The table below lists the longitudinal speed of sound, elastic constant C44 and elastic constant C12 of 12 crystals of space group I-42d, as calculated with PBEsol in VASP.

| crystal | longitudinal speed of sound (km/s) | C44 (GPa) | C12 (GPa) |
|---|---|---|---|
| AlAgS2 | 5.073 | 25.6 | 66.2 |
| CdGeP2 | 5.150 | 49.5 | 55.6 |
| MgCdO2 | 5.518 | 51.2 | 105.1 |
| ScCuS2 | 5.151 | 14.7 | 68.3 |
| Ga2SbP | 4.876 | 52.5 | 46.4 |
| Si2SnC | 6.660 | 94.3 | 64.0 |
| TiCdN2 | 6.093 | 62.5 | 125.3 |
| B2SeC | 9.615 | 213.5 | 73.7 |
| GaAuTe2 | 3.350 | 27.7 | 47.1 |
| GaInN2 | 6.249 | 112.0 | 130.0 |
| TiS2 | 3.223 | 11.6 | 2.2 |
| ZnSnAs2 | 4.331 | 42.1 | 47.3 |

Of the crystals listed, B2SeC has the highest longitudinal speed of sound, at 9.615 km/s, and TiS2 the lowest, at 3.223 km/s. Crystals with a higher longitudinal speed of sound mostly have a higher elastic constant C44 as well. This does not hold for ScCuS2 and Ga2SbP. The longitudinal speed of sound of ScCuS2 is higher (5.151 km/s against 4.876 km/s), but its elastic constant C44 is lower (14.7 GPa against 52.5 GPa).